Maximum zone-centre phonon frequency without LO shift and elastic constant C13 of crystals of space group R3m

Each row of the table belongs to one of 12 crystals of space group R3m and gives maximum zone-centre phonon frequency without LO shift and elastic constant C13, calculated with PBE in VASP 6.6.1.

| crystal | max. phonon at Γ, no LO shift (cm⁻¹) | C13 (GPa) |
|---|---|---|
| CuAgCl2 | 236.67 | 33.7 |
| Sb7As | 170.70 | 22.1 |
| HfZnP2 | 362.21 | 42.1 |
| GeSiC2 | 897.12 | 51.0 |
| Al3In2As3P2 | 422.67 | 33.0 |
| Al2GaIn2Sb5 | 306.03 | 22.0 |
| Ga5SbAs2P2 | 342.43 | 27.5 |
| ZnAlInS4 | 441.59 | 50.4 |
| MgHg4S5 | 337.87 | 34.6 |
| Ga2CS | 597.74 | 27.3 |
| MgSnN2 | 642.91 | 53.6 |
| AlInO3 | 631.11 | 121.8 |

A tendency is clear: where the maximum zone-centre phonon frequency without LO shift is higher, the elastic constant C13 is mostly higher too. Ga2CS runs against this: its maximum zone-centre phonon frequency without LO shift is higher than that of MgHg4S5 (597.74 cm⁻¹ against 337.87 cm⁻¹), yet its elastic constant C13, 27.3 GPa, is lower than the 34.6 GPa of MgHg4S5. Likewise, GeSiC2 has a higher maximum zone-centre phonon frequency without LO shift than AlInO3 (897.12 cm⁻¹ vs. 631.11 cm⁻¹), and still the elastic constant C13 of GeSiC2, 51.0 GPa, is lower than that of AlInO3, 121.8 GPa.